Distance to the site's neighbours, density of states near the Fermi level and change in volume per atom across point defects in crystals that contain palladium

The table below holds calculated values of distance to the site's neighbours, density of states near the Fermi level and change in volume per atom for 12 point defects in crystals that contain palladium. All of them come from r2SCAN+SOC runs in the unnamed code.

| crystal | crystal structure | defect | mean distance to neighbours (Å) | DOS within 0.4 eV of the Fermi level (states/eV per atom) | change in volume (%) |
|---|---|---|---|---|---|
| CuPd | CsCl type | Sn-doped, cell of 32 atoms | 2.637 | 0.5 | 1.8 |
| Cu3Pd | Cu3Au type | Au-doped, cell of 32 atoms | 2.621 | 0.3 | 0.5 |
| CaNbPd6 | P4/mmm | La-doped, cell of 32 atoms | 2.935 | 0.2 | 1.1 |
| NiPd2IrGe2 | P4/nmm | 25% In | 2.659 | 0.3 | 4.5 |
| TiPd3 | P6_3/mmc | 8.33% Au | 2.777 | 0.6 | 1.2 |
| AlPd | P2_13 | Ge-doped, cell of 32 atoms | 2.608 | 0.2 | 0.2 |
| Pd | fcc | Ti-doped, cell of 27 atoms | 2.725 | 1.4 | −0.2 |
| Pd5SnP | P4/mmm | In-doped, cell of 28 atoms | 2.851 | 0.3 | −0.2 |
| ScInPdPt | F-43m | Cd-doped, cell of 32 atoms | 2.844 | 0.5 | −0.1 |
| In3Pd2 | P-3m1 | 5.56% Pb | 2.811 | 0.3 | 1.0 |
| Ti3Pd5 | P4/mmm | Hf-doped, cell of 32 atoms | 2.956 | 0.7 | 1.0 |
| LiPd2Sn | Heusler | Au-doped, cell of 32 atoms | 2.773 | 0.4 | 1.1 |

The distance to the site's neighbours and the change in volume per atom show no clear relation in this table.